Computed effective electron mass and minimum direct gap of selected crystals that contain cadmium

Listed below are the effective electron mass and minimum direct gap of 8 crystals that contain cadmium. All values were calculated at the PBE level, with the unnamed code used throughout.

```
crystal	electron mass (mₑ)	minimum direct gap (eV)
Mg4CdO5 (I4/m)	0.29	3.00
Cd2SiSnO6 (R3)	0.20	1.55
HfCd2O4 (Pbam)	0.23	1.37
CdSnO3 (R-3)	0.16	1.09
ZnCdTe2 (P-4m2)	0.06	0.72
Zn4Cd2Te3S3 (Cm)	0.10	0.47
Zn2In2CdO6 (R3m)	0.11	0.43
Cd5TeSe4 (I-4m2)	0.05	0.37
```

Where the effective electron mass is larger, the minimum direct gap is mostly larger too. Zn2In2CdO6 goes against this: its effective electron mass is larger than that of ZnCdTe2 (0.11 mₑ against 0.06 mₑ), yet its minimum direct gap is smaller (0.43 eV against 0.72 eV).